The table lists net spin moment per atom, density and lattice parameter a for 14 crystals with the rock-salt structure, calculated at the r2SCAN level with VASP. Values of mean atomic mass come from the chemical formula rather than from the calculations.

```
crystal,net moment per atom (μB),density (g/cm³),mean atomic mass (u),a (Å)
GdS,3.51,7.2,94.7,5.5874
EuSe,3.50,6.8,115.5,6.1019
GdP,3.50,6.6,94.1,5.7417
TbAs,3.00,7.8,116.9,5.8487
TbSe,2.87,8.3,119.0,5.7640
MnO,2.50,5.3,35.5,4.4520
FeO,2.00,6.2,35.9,4.2648
HoBi,1.96,9.8,187.0,6.3266
VCl,1.94,3.8,43.2,5.3356
NdTe,1.84,6.8,135.9,6.4340
HoTe,1.79,8.2,146.3,6.1975
HoSe,1.79,8.4,122.0,5.7701
ErAs,1.46,8.3,121.1,5.7851
TmP,0.91,7.5,100.0,5.6134
```

Where the density is higher, the mean atomic mass is mostly higher too. TbAs and NdTe go against this tendency: TbAs has the higher density (7.8 g/cm³ against 6.8 g/cm³), yet its mean atomic mass is lower (116.9 u against 135.9 u). Despite heavier atoms, NdTe has the lower density. The reason is the volume per atom: 33.29 Å³ for NdTe against 25.01 Å³ for TbAs. Density is the mean atomic mass divided by that volume. The mean density is 8.8 g/cm³ for the 3 crystals that contain holmium and 6.8 g/cm³ for all others. The densities span 3.8 g/cm³ (VCl) to 9.8 g/cm³ (HoBi).